Calculated effective electron mass, effective hole mass and minimum direct gap of crystals that contain oxygen

Listed are 10 crystals that contain oxygen with their effective electron mass, effective hole mass and minimum direct gap, as calculated by PBE+D4 in CP2K. All calculations were performed on structures relaxed with PBEsol. Unlike the other values, the mean atomic mass was not calculated but taken from the formula. Whether each of these crystals can actually be made is not established by such calculations, and some exist only on paper.

| crystal | structure | electron mass (mₑ) | hole mass (mₑ) | minimum direct gap (eV) | mean atomic mass (u) |
|---|---|---|---|---|---|
| Na7LiO4 | C2/m | 0.335 | 1.105 | 1.4 | 19.32 |
| RbNaLi2O2 | Pmn2_1 | 0.462 | 1.878 | 1.7 | 25.72 |
| Sr4Sb2O | I4/mmm | 0.175 | 0.249 | 1.0 | 87.14 |
| KNaH2O2 | Pm | 0.496 | 1.672 | 2.9 | 16.02 |
| Mg3Zn4CdO8 | Pm | 0.200 | 0.675 | 0.9 | 35.93 |
| BaAlGaO3F2 | P-62c | 0.410 | 1.936 | 4.2 | 40.00 |
| LiAu7O4 | C2/m | 1.815 | 0.249 | 0.4 | 120.81 |
| BaAlAsO3F2 | P-62c | 1.702 | 5.327 | 2.6 | 40.65 |
| MgAlGaO4 | Imma | 0.326 | 1.647 | 3.9 | 26.43 |
| LaLuAl2O6 | I-42m | 0.659 | 1.046 | 3.8 | 46.38 |

On the whole, the minimum direct gap is larger where the effective hole mass is larger, although the tendency is not strict. The tendency does not hold for RbNaLi2O2 compared with LaLuAl2O6. With effective hole mass values of 1.878 mₑ and 1.046 mₑ, their minimum direct gaps are 1.7 eV and 3.8 eV, so the minimum direct gap of RbNaLi2O2 is smaller. Averaged over the 4 crystals that contain aluminium, the effective hole mass is 2.489 mₑ. For the remaining crystals the average is 0.971 mₑ.